Here we turn to 7 crystals with the rock-salt structure. Their density, transverse speed of sound, density of states near the Fermi level and elastic constant C12, as calculated with PW91 in SIESTA 5.4.2, are listed in the table that follows.

| crystal | density (g/cm³) | transverse speed of sound (km/s) | DOS within 0.2 eV of the Fermi level (states/eV per atom) | C12 (GPa) |
|---|---|---|---|---|
| HfN | 13.6 | 3.4 | 0.311 | 119.33 |
| HfC | 12.6 | 3.8 | 0.141 | 107.35 |
| NbC | 7.7 | 5.2 | 0.376 | 121.55 |
| LaO | 7.4 | 3.0 | 0.506 | 61.66 |
| LaS | 5.5 | 2.7 | 0.588 | 24.45 |
| TiN | 5.3 | 5.9 | 0.426 | 126.98 |
| YS | 4.7 | 3.1 | 0.458 | 24.28 |

On the whole, crystals with a higher elastic constant C12 also tend to have a higher transverse speed of sound, although the trend is not without exceptions. The tendency does not hold for HfN and HfC. With a higher elastic constant C12 (119.33 GPa against 107.35 GPa), HfN still has a lower transverse speed of sound (3.4 km/s against 3.8 km/s). The crystals HfN and NbC have nearly the same elastic constant C12, 119.33 GPa and 121.55 GPa, yet their transverse speed of sound differs clearly, at 3.4 km/s for HfN and 5.2 km/s for NbC. The transverse speed of sound ranges from 2.7 km/s for LaS up to 5.9 km/s for TiN.